# Table of densities for crystals of two elements

This table holds the densities of 19 crystals of two elements. The numbers come from PBE calculations run in the unnamed code. The mean atomic mass is taken from the formula. It is not a result of the calculations.

```
crystal     structure  density (g/cm³)  mean atomic mass (u)
BeH2            Im-3m             0.48                     4
Na7Ta          P4/mmm             2.35                    43
CsH       zinc blende             2.60                    67
Si2C     antifluorite             2.94                    23
Al2O3           P-3m1             3.10                    20
CdS4           P4/mmm             3.42                    48
InSb5          P4/mmm             3.81                   121
Ge2F3           Pm-3m             3.93                    40
Si3As2          P-3m1             4.12                    47
SiSe3            Imma             4.52                    66
LiAg4           Pm-3m             5.30                    88
MoS       zinc blende             5.60                    64
Ta2H5          I4/mmm             8.98                    52
RhGe        rock salt             8.99                    88
WSe2         fluorite             9.51                   114
PtSb2          P4/nmm            10.18                   146
HfC                P1            10.61                    95
Ta2N             Cmmm            12.41                   125
PtIr2          P6/mmm            20.93                   193
```

Compare the density and mean atomic mass columns. Mostly, where the density is higher, the mean atomic mass is higher too. Compare Ta2H5 (density 8.98 g/cm³, mean atomic mass 52 u) with InSb5 (density 3.81 g/cm³, mean atomic mass 121 u). Ta2H5 has the higher density, yet the lower mean atomic mass.

Why is InSb5 less dense than Ta2H5? Its atoms are heavier, but they take up more room: 52.54 Å³ against 9.70 Å³. Density is mean atomic mass divided by volume per atom. So the larger volume explains it. Ge2F3 and CsH are also an exception. Ge2F3 has the higher density (3.93 g/cm³ against 2.60 g/cm³). But its mean atomic mass is lower: 40 u against 67 u. CsH has the heavier atoms, but it is the less dense crystal. The reason is the space per atom. It is 42.70 Å³ for CsH and 17.09 Å³ for Ge2F3. Density is mean atomic mass over volume per atom. The density is highest for PtIr2 (20.93 g/cm³) and lowest for BeH2 (0.48 g/cm³).